Here we compare 16 crystals that contain chromium. For each one the table gives the Debye temperature and bulk modulus. The values come from PBEsol calculations in the unnamed plane-wave code.

```
crystal,structure,elastic Debye temperature (K),bulk modulus (GPa)
Hf2CrCN2,P3m1,574,251.87
V2CrFe,Heusler,581,254.75
Nb5Cr4W,P4/mmm,358,225.51
Rb3Cr2Cl9,P6_3/mmc,163,12.65
CsCrS2,R-3m,327,59.58
Cr2N,P-31m,747,315.75
HfCrCN,P4/mmm,611,252.11
ZrCrCN,P4/mmm,731,243.28
Na3CrF6,P-31c,348,39.34
CrReO4,P-43m,216,84.53
Nb2Cr2CN,P4mm,690,298.41
CrPdPt3,Cm,333,197.22
LiCr3O8,Pnnm,511,50.39
TaCrN,P4/nmm,576,324.04
CrIn2TeO8,Cmmm,507,179.60
Cr6Cu2CN,Fm-3m,566,261.35
```

The Debye temperature ranges from 163 K for Rb3Cr2Cl9 to 747 K for Cr2N. The bulk modulus and the Debye temperature tend to rise together. A higher bulk modulus usually goes with a higher Debye temperature. An exception is CrPdPt3 against LiCr3O8: CrPdPt3 has the higher bulk modulus of the two (197.22 GPa against 50.39 GPa), yet its Debye temperature of 333 K is lower than that of LiCr3O8 (511 K). The 7 crystals that contain nitrogen have a mean Debye temperature of 642 K. The others have a mean of 372 K.